Below are the in-plane Young's modulus and mean nearest-neighbour distance of 15 single layers that contain chlorine, all calculated with PET-MAD-S 1.6 using UPET 0.3.1.

| crystal | in-plane Young's modulus (N/m) | mean nearest-neighbour distance (Å) |
|---|---|---|
| Ti4BrN4Cl3 | 141.9 | 2.1618 |
| Sn4BrN4Cl3 | 132.1 | 2.2811 |
| Hf4BrN4Cl3 | 138.8 | 2.2944 |
| Zr4BrN4Cl3 | 134.0 | 2.3139 |
| NbS2Cl2 | 52.8 | 2.3309 |
| CuCl | 16.4 | 2.3451 |
| ZnCl2 | 37.2 | 2.4639 |
| ZnHgCl4 | 11.1 | 2.5053 |
| ZnCdCl4 | 32.5 | 2.5072 |
| MgCl2 | 40.0 | 2.5081 |
| Mg3BrCl5 | 38.9 | 2.5248 |
| Mg3Br4Cl2 | 35.9 | 2.5857 |
| Mg3Br5Cl | 35.1 | 2.6092 |
| CaCl2 | 25.1 | 2.7516 |
| SnCl2 | 17.3 | 2.8659 |

- The mean nearest-neighbour distance is largest for SnCl2 (2.8659 Å) and smallest for Ti4BrN4Cl3 (2.1618 Å).
- Crystals with a higher in-plane Young's modulus mostly have a smaller mean nearest-neighbour distance.
- Mg3BrCl5 does not follow this: its in-plane Young's modulus is higher than that of CuCl (38.9 N/m against 16.4 N/m), yet its mean nearest-neighbour distance is larger (2.5248 Å against 2.3451 Å).